## Ionisation energy and band gap computed for films that contain indium

The table lists 9 films that contain indium with their ionisation energy and band gap. Every value comes from my r2SCAN calculations in VASP 6.6.1. All structures had been relaxed with PBEsol first, and I used them as they were.

| crystal | crystal structure | film | ionisation energy (eV) | band gap (eV) |
|---|---|---|---|---|
| AlInB2Sb4(010) | Cm | 8.1 Å | 4.84 | 0.48 |
| AlGaInSb3(010) | Cm | 6.6 Å | 4.89 | 0.23 |
| In2AsN(11-20) | R3m | 7.7 Å | 4.99 | 0.46 |
| Ga3In3SbAs5(100) | – | 12 Å, Sb at the surface | 5.10 | 1.33 |
| InP(110) | – | 8 Å, P at the surface | 5.46 | 1.61 |
| InN(11-20) | wurtzite | 10.6 Å | 5.47 | 0.57 |
| Al4InAs2P3(100) | Imm2 | 8.0 Å | 5.64 | 1.44 |
| LiInO2(11-20) | R-3m | 9.5 Å | 5.67 | 2.02 |
| Al2InP3(010) | Imm2 | 5.9 Å | 5.79 | 0.64 |

I see a general trend: a higher ionisation energy usually comes with a larger band gap. I'd point out Al2InP3(010) and InP(110) as a counterexample. Al2InP3(010) has an ionisation energy of 5.79 eV and InP(110) one of 5.46 eV, while their band gaps are 0.64 eV and 1.61 eV, so the band gap of Al2InP3(010) is smaller. The same happens with InN(11-20) and Ga3In3SbAs5(100). The ionisation energy is 5.47 eV for InN(11-20) and 5.10 eV for Ga3In3SbAs5(100), so the ionisation energy of InN(11-20) is higher, and still the band gap of InN(11-20) (0.57 eV) is smaller than that of Ga3In3SbAs5(100) (1.33 eV). The band gap of InP(110) is 1.61 eV and that of InN(11-20) is 0.57 eV, even though their ionisation energies are nearly equal (5.46 eV and 5.47 eV).